The table lists the surface energy and minimum direct gap of 6 films with (10-10) faces. All values were calculated with PBE in Quantum ESPRESSO.

| crystal | crystal structure | film | surface energy (J/m²) | minimum direct gap (eV) |
|---|---|---|---|---|
| K2TiF6(10-10) | P-3m1 | 10.1 Å | 0.2 | 4.826 |
| HgS(10-10) | wurtzite | 14.7 Å | 0.1 | 0.287 |
| Si5PbC6(10-10) | P31m | 4.8 Å | 2.5 | 0.501 |
| BP(10-10) | wurtzite | 11.1 Å | 1.5 | 1.521 |
| CuCl(10-10) | wurtzite | 9.9 Å | −0.1 | 1.252 |
| Sc2InN3(10-10) | P-3m1 | 8.4 Å | 2.6 | 0.320 |

Sort the crystals by minimum direct gap. The surface energy then follows no clear trend.